For 12 point defects in crystals that contain caesium, the table gives the gap between filled and empty levels and distance to the site's neighbours as calculated with PBE in the unnamed plane-wave code.

```json
[
  {"crystal": "Cs2Tl2Cl3F3", "crystal structure": "R3m", "defect": "Si-doped, cell of 30 atoms", "gap between filled and empty levels (eV)": 0.332, "mean distance to neighbours (Å)": 2.1421},
  {"crystal": "CsCu2I3", "crystal structure": "Cmcm", "defect": "Te-doped, cell of 24 atoms", "gap between filled and empty levels (eV)": 0.092, "mean distance to neighbours (Å)": 2.4652},
  {"crystal": "Cs2YAgF6", "crystal structure": "Fm-3m", "defect": "Au-doped, cell of 40 atoms", "gap between filled and empty levels (eV)": 1.948, "mean distance to neighbours (Å)": 2.5292},
  {"crystal": "Cs2PtCl6", "crystal structure": "Fm-3m", "defect": "Te-doped, cell of 36 atoms", "gap between filled and empty levels (eV)": 0.000, "mean distance to neighbours (Å)": 2.6350},
  {"crystal": "CsCaCl3", "crystal structure": "Cmmm", "defect": "Cd-doped, −1.5% biaxial strain in the (110) plane, cell of 30 atoms", "gap between filled and empty levels (eV)": 4.290, "mean distance to neighbours (Å)": 2.6600},
  {"crystal": "Cs6InAs3", "crystal structure": "P2_1/m", "defect": "Hg-doped, cell of 40 atoms", "gap between filled and empty levels (eV)": 0.109, "mean distance to neighbours (Å)": 2.7095},
  {"crystal": "Cs3La3Si2I4", "crystal structure": "Cc", "defect": "Ca-doped, cell of 24 atoms", "gap between filled and empty levels (eV)": 0.039, "mean distance to neighbours (Å)": 3.0322},
  {"crystal": "Cs2BrCl", "crystal structure": "R-3m", "defect": "S-doped, cell of 28 atoms", "gap between filled and empty levels (eV)": 0.000, "mean distance to neighbours (Å)": 3.6328},
  {"crystal": "CsKPtBr3Cl3", "crystal structure": "R3m", "defect": "Na-doped, cell of 36 atoms", "gap between filled and empty levels (eV)": 1.575, "mean distance to neighbours (Å)": 3.8202},
  {"crystal": "Cs2Rb2BrCl3", "crystal structure": "Pmm2", "defect": "16.7% Te, +0.8% biaxial strain in the (100) plane", "gap between filled and empty levels (eV)": 0.000, "mean distance to neighbours (Å)": 3.9582},
  {"crystal": "Cs2MnTe2", "crystal structure": "C2/c", "defect": "Rb-doped, cell of 30 atoms", "gap between filled and empty levels (eV)": 1.839, "mean distance to neighbours (Å)": 4.0059},
  {"crystal": "Cs3TeF", "crystal structure": "Pm-3m", "defect": "As-doped, cell of 35 atoms", "gap between filled and empty levels (eV)": 0.182, "mean distance to neighbours (Å)": 4.1640}
]
```

A pair with similar distance to the site's neighbours but clearly different gap between filled and empty levels is Cs2Rb2BrCl3 with 16.7% Te (3.9582 Å, 0.000 eV) and Rb-doped Cs2MnTe2 (4.0059 Å, 1.839 eV). In this set, the gap between filled and empty levels does not follow the distance to the site's neighbours in any clear way.